## Crystals that contain lithium: elastic constant C44 and volume per atom

Listed here are 8 crystals that contain lithium together with their elastic constant C44 and volume per atom. The values come from WC calculations run in GPAW 26.7.0.

\begin{tabular}{lrr}
\hline
crystal & C44 (GPa) & volume per atom (Å³) \\
\hline
LiBr (rock salt) & 19.05 & 20.0 \\
LiI (rock salt) & 14.59 & 26.0 \\
LiPb (CsCl type) & 17.52 & 21.9 \\
LiHg (CsCl type) & 31.66 & 17.7 \\
LiZn (CsCl type) & 49.40 & 14.2 \\
LiMg (CsCl type) & 28.79 & 20.2 \\
LiSc2Co (Heusler) & 20.93 & 16.1 \\
LiAu (CsCl type) & 45.82 & 14.7 \\
\hline
\end{tabular}

As a rule, the elastic constant C44 is lower where the volume per atom is larger, though the trend is not strict. The trend does not hold for LiHg and LiSc2Co. Although LiHg has a larger volume per atom (17.7 Å³ versus 16.1 Å³), its elastic constant C44 is higher, at 31.66 GPa compared with 20.93 GPa. The 5 crystals that belong to the CsCl type have a mean elastic constant C44 of 34.64 GPa, while the others have a mean of 18.19 GPa.